Here we collect the band gaps of 18 crystals that contain strontium. The values come from calculations with PBEsol, run in VASP 6.6.1. A separate relaxation with PBE gave the crystal structures used here. The mean atomic mass comes from the chemical formula, not from the calculations.

```
crystal      structure  band gap (eV)  mean atomic mass (u)
CsSrCl3           Cmcm            5.1                  65.4
CsRbSr2Cl6        Amm2            5.0                  60.6
CsSrBrCl2       P4/mmm            4.5                  74.3
SrHfO3            Imma            3.9                  62.8
BaSrZr2O6       P4/mmm            3.2                  50.3
Sr2SnS4           Ama2            2.4                  60.3
SrTi2PbO6       Pmn2_1            1.9                  48.7
BaSr2Ti3O9       P-3m1            1.7                  40.0
SrCuBiO3          Cmcm            1.4                  68.0
SrCaGe            Pnma            0.4                  66.8
Sr2TiPbO6       P4/mmm            0.4                  52.6
SrCaRu2O6        I-42m            0.0                  42.6
SrLuAl4Ge4        P2/m            0.0                  66.1
Sr2VO4          I4/mmm            0.0                  41.5
SrLi2Ta2Se7     I4/mmm            0.0                  84.7
Ba3Sr2Bi3        P-4m2            0.0                 151.8
SrY2Si2           P4mm            0.0                  64.3
SrMn2As2         P-3m1            0.0                  69.5
```

CsSrCl3 and SrLuAl4Ge4 have nearly the same mean atomic mass, 65.4 u and 66.1 u. Their band gap differs clearly: 5.1 eV against 0.0 eV. The mean atomic mass and the band gap appear unrelated in this table. We can split the table in two. The 3 crystals that contain chlorine average 4.9 eV in band gap. The others average 1.0 eV.

Calculations of this kind cannot tell whether each crystal can be made. Some of them are known only on paper.